We report the Poisson's ratio, elastic constant C11, shear modulus and Debye temperature of 7 crystals of space group Pm-3m, calculated at the PET-MAD-S 1.6 level with UPET.

```
crystal   Poisson's ratio  C11 (GPa)  shear modulus (GPa)  elastic Debye temperature (K)
La4Bi3Sb             0.25      100.3                 24.4                            181
Ge                   0.28      164.0                 37.7                            303
Sb                   0.29      128.4                 25.9                            209
Cu4Br3Cl             0.43       83.8                 10.2                            167
Hf3TaC4              0.21      539.1                170.2                            516
SrB6                 0.18      354.5                106.3                            832
BaB6                 0.19      324.8                112.7                            752
```

As a general tendency, the shear modulus is higher in crystals whose elastic constant C11 is higher. The trend does not hold for SrB6 and BaB6. Although SrB6 has the higher elastic constant C11 (354.5 GPa versus 324.8 GPa), its shear modulus of 106.3 GPa is lower than the 112.7 GPa of BaB6. Hf3TaC4 shows the highest elastic constant C11 in the table, at 539.1 GPa, while Cu4Br3Cl shows the lowest, at 83.8 GPa.